**Films with (11-20) faces that contain tin: electron affinity, band gap and ionisation energy**

Below you will find 10 films with (11-20) faces that contain tin. Their electron affinity, band gap and ionisation energy were computed with LDA in CP2K.

```
crystal	crystal structure	film	electron affinity (eV)	band gap (eV)	ionisation energy (eV)
Ge3Sn(11-20)	R3m	8.3 Å, H-capped	3.270	0.9	4.195
CdSnAs2(11-20)	R-3m	4.0 Å	4.062	1.1	5.181
SnPbTeSe(11-20)	R3m	8.8 Å	4.136	0.7	4.834
GeSnTeS(11-20)	R3m	6.2 Å	4.282	0.4	4.725
Zn5Cd3Sn2O10(11-20)	–	8 Å, Sn at the surface	4.287	1.3	5.629
Ge3Sn2Te5(11-20)	–	10 Å, Sn at the surface	4.355	0.3	4.621
GeSnTeSe(11-20)	R3m	6.3 Å	4.356	0.4	4.755
CdSnTe2(11-20)	R-3m	4.4 Å	4.377	0.7	5.106
MgSnN2(11-20)	R3m	3.4 Å	4.407	1.2	5.637
Ge2SnTe2Se(11-20)	P3m1	6.3 Å	4.423	0.4	4.867
```

Among these crystals, MgSnN2(11-20) has the highest ionisation energy (5.637 eV) and Ge3Sn(11-20) the lowest (4.195 eV). Crystals with a higher ionisation energy tend to have a larger band gap as well, though not in every case. Compare Ge2SnTe2Se(11-20) with Ge3Sn(11-20): Ge2SnTe2Se(11-20) has a higher ionisation energy (4.867 eV versus 4.195 eV), and still its band gap of 0.4 eV is smaller than the 0.9 eV of Ge3Sn(11-20).